Table of mean nearest-neighbour distance and density for crystals of space group P-6m2

Calculations with r2SCAN+rVV10 in the unnamed plane-wave code gave the mean nearest-neighbour distance and density of 15 crystals of space group P-6m2, which are collected in this table. The mean atomic mass was taken from the formula and was not calculated.

```json
[
  {"crystal": "LuPbAsI2", "mean atomic mass (u)": 142.18, "mean nearest-neighbour distance (Å)": 3.024, "density (g/cm³)": 5.4},
  {"crystal": "NbWTe4", "mean atomic mass (u)": 131.19, "mean nearest-neighbour distance (Å)": 2.762, "density (g/cm³)": 8.2},
  {"crystal": "TiMo3Te8", "mean atomic mass (u)": 113.04, "mean nearest-neighbour distance (Å)": 2.735, "density (g/cm³)": 7.2},
  {"crystal": "WSnSe2S2", "mean atomic mass (u)": 87.44, "mean nearest-neighbour distance (Å)": 2.725, "density (g/cm³)": 6.8},
  {"crystal": "WMo3Te8", "mean atomic mass (u)": 124.37, "mean nearest-neighbour distance (Å)": 2.721, "density (g/cm³)": 8.0},
  {"crystal": "ZrNbTe2S2", "mean atomic mass (u)": 83.91, "mean nearest-neighbour distance (Å)": 2.702, "density (g/cm³)": 5.8},
  {"crystal": "CdSnSe2", "mean atomic mass (u)": 97.27, "mean nearest-neighbour distance (Å)": 2.662, "density (g/cm³)": 4.8},
  {"crystal": "WMoTe2S2", "mean atomic mass (u)": 99.85, "mean nearest-neighbour distance (Å)": 2.568, "density (g/cm³)": 7.7},
  {"crystal": "TiMoSe4", "mean atomic mass (u)": 76.62, "mean nearest-neighbour distance (Å)": 2.544, "density (g/cm³)": 5.9},
  {"crystal": "Mo2Se3S", "mean atomic mass (u)": 76.81, "mean nearest-neighbour distance (Å)": 2.497, "density (g/cm³)": 6.4},
  {"crystal": "SiSn", "mean atomic mass (u)": 73.40, "mean nearest-neighbour distance (Å)": 2.480, "density (g/cm³)": 4.5},
  {"crystal": "WMo3S8", "mean atomic mass (u)": 60.68, "mean nearest-neighbour distance (Å)": 2.404, "density (g/cm³)": 5.6},
  {"crystal": "GaBSb2", "mean atomic mass (u)": 81.01, "mean nearest-neighbour distance (Å)": 2.368, "density (g/cm³)": 4.8},
  {"crystal": "ZrWC2", "mean atomic mass (u)": 74.77, "mean nearest-neighbour distance (Å)": 2.217, "density (g/cm³)": 11.0},
  {"crystal": "ZnSiN2", "mean atomic mass (u)": 30.37, "mean nearest-neighbour distance (Å)": 1.801, "density (g/cm³)": 4.4}
]
```

The largest mean nearest-neighbour distance in the table, 3.024 Å, was found for LuPbAsI2. The smallest, 1.801 Å, was found for ZnSiN2. In most cases, a larger mean nearest-neighbour distance went with a higher mean atomic mass. The tendency did not hold for WSnSe2S2 and WMoTe2S2. WSnSe2S2 had a mean nearest-neighbour distance of 2.725 Å and a mean atomic mass of 87.44 u, while WMoTe2S2 had 2.568 Å and 99.85 u, so the larger mean nearest-neighbour distance came with the lower mean atomic mass.